For this report I calculated the electron affinity, ionisation energy and band gap of 10 films with (001) faces, using rev-vdW-DF2 in VASP 6.6.1, and the results are gathered in the table below. All structures had first been relaxed with PBE, and these relaxed structures were then used for the calculations.

| crystal | crystal structure | film | electron affinity (eV) | ionisation energy (eV) | band gap (eV) |
|---|---|---|---|---|---|
| GeO2(001) | – | 9 Å, O at the surface | 6.8 | 7.250 | 0.5 |
| SiO2(001) | – | 9 Å, O at the surface | 4.9 | 8.290 | 3.4 |
| MoPbO4(001) | I4_1/a | 15.4 Å | 4.7 | 7.458 | 2.8 |
| Si5S2O8(001) | – | 9 Å, S at the surface | 4.5 | 7.167 | 2.7 |
| ZnAs(001) | Pbca | 11.5 Å | 4.3 | 4.866 | 0.5 |
| Si5Se2O8(001) | – | 9 Å, Se at the surface | 4.3 | 6.549 | 2.3 |
| Si5Te2O8(001) | – | 9 Å, Te at the surface | 4.3 | 5.749 | 1.5 |
| Sc2InN3(001) | Immm | 19.4 Å | 3.6 | 4.033 | 0.5 |
| LuN(001) | rock salt | 11.9 Å | 3.4 | 3.629 | 0.2 |
| MgH2(001) | rutile | 6.0 Å | 2.2 | 5.835 | 3.6 |

The ionisation energy is highest for SiO2(001), at 8.290 eV, and lowest for LuN(001), at 3.629 eV. There is a general tendency for the electron affinity to be larger where the ionisation energy is higher. MgH2(001) goes against this. Its ionisation energy is higher than that of ZnAs(001) (5.835 eV against 4.866 eV), yet its electron affinity is smaller (2.2 eV against 4.3 eV). With nearly equal ionisation energy, 5.749 eV for Si5Te2O8(001) and 5.835 eV for MgH2(001), the two crystals still have a clearly different electron affinity, 4.3 eV and 2.2 eV.